## Calculation record: band gap and ionisation energy of films with (110) faces

For 10 films with (110) faces, the band gap and ionisation energy were calculated with PBE, using PySCF, and are listed below. Structural relaxation was done in advance, with PBEsol.

| crystal | crystal structure | film | band gap (eV) | ionisation energy (eV) |
|---|---|---|---|---|
| GeSnTeSe(110) | P4mm | 11.8 Å | 0.6 | 4.32 |
| HgTe(110) | zinc blende | 9.2 Å | 0.7 | 4.52 |
| GaSb(110) | zinc blende | 4.3 Å | 0.9 | 4.72 |
| InAs(110) | – | 9 Å, As at the surface | 0.9 | 4.89 |
| InP(110) | zinc blende | 12.5 Å | 1.1 | 5.20 |
| ZnSe(110) | zinc blende | 10.0 Å | 1.9 | 5.55 |
| CdSe(110) | zinc blende | 8.6 Å | 1.5 | 5.63 |
| AlN(110) | zinc blende | 6.2 Å | 2.6 | 5.70 |
| ZnS(110) | zinc blende | 3.8 Å | 2.9 | 6.08 |
| SnS2(110) | I-42d | 10.2 Å | 1.5 | 6.51 |

In most cases, a higher ionisation energy goes with a larger band gap. SnS2(110) and AlN(110) depart from this tendency. The ionisation energy of SnS2(110) is higher (6.51 eV against 5.70 eV), but its band gap is smaller (1.5 eV against 2.6 eV). For CdSe(110) and AlN(110), the ionisation energy nearly coincides (5.63 eV, 5.70 eV), while the band gap separates them (1.5 eV, 2.6 eV).